The table below lists the band gap and surface energy of 6 films that contain niobium, calculated with r2SCAN+rVV10 in the unnamed code.

\begin{tabular}{lrrrr}
\hline
crystal & crystal structure & film & band gap (eV) & surface energy (J/m²) \\
\hline
Nb2O5(010) & Pmmn & 6.4 Å & 2.312 & 1.0 \\
LiNbO3(0001) & R-3 & 9.5 Å & 4.497 & 0.5 \\
Ba2YNbO6(110) & Fm-3m & 12.0 Å & 2.842 & 1.6 \\
NbNiO4(001) & P2/c & 9.9 Å & 0.574 & 1.4 \\
NbWMo2(010) & Cmm2 & 6.8 Å & 0.000 & 3.4 \\
NbAlO4(010) & Pbcn & 5.6 Å & 4.345 & 1.1 \\
\hline
\end{tabular}

Of all entries, NbWMo2(010) has the highest surface energy (3.4 J/m²) and LiNbO3(0001) the lowest (0.5 J/m²). The band gap and the surface energy tend to run in opposite directions: where the band gap is larger, the surface energy is usually lower. The trend does not hold for every pair. Ba2YNbO6(110) has the larger band gap (2.842 eV against 2.312 eV), yet its surface energy is higher than that of Nb2O5(010) (1.6 J/m² against 1.0 J/m²).